The mean nearest-neighbour distance and density of states near the Fermi level shown in the table for 9 crystals that contain tellurium are not measured but computed, using r2SCAN as implemented in GPAW.

```
crystal     structure  mean nearest-neighbour distance (Å)  DOS within 0.2 eV of the Fermi level (states/eV per atom)
CdTe        NiAs type                               3.0474                                                       0.21
GaAgTe2       P-42_1m                               2.8035                                                       0.27
PtPb3TeSe3     P4/mmm                               2.9479                                                       0.33
Al2TeS           Fmmm                               2.5697                                                       0.10
Ga2TeS         P4/mmm                               2.7829                                                       0.32
GaAgTeSe         P4mm                               2.8574                                                       0.38
NiTe        NiAs type                               2.6469                                                       0.59
ZnPb2TeSe2     I4/mmm                               2.8094                                                       0.10
CrTe        NiAs type                               2.8738                                                       0.38
```

For this set of crystals, the density of states near the Fermi level and the mean nearest-neighbour distance vary largely independently of one another.

Calculations like these leave open whether every crystal listed here can be made. Some of them exist only on paper.